## Results for crystals of space group P-3m1: band gap and elastic constant C13

Here we collect band gap and elastic constant C13 of 10 crystals of space group P-3m1, each value calculated with PBEsol using Quantum ESPRESSO.

```
crystal   band gap (eV)  C13 (GPa)
HfTaC2            0.000        118
In3Te2S           0.000         45
BaSn2Sb2          0.000         19
SnPb2S3           0.000         47
SrZn2As2          0.323         33
SrAg2Se2          0.415         39
BaCa2Sb2          1.107         23
La2Se3            1.663         47
Cd2HgF6           1.722         94
KTlI2             2.792         13
```

We find no clear link between the band gap and the elastic constant C13 for these crystals.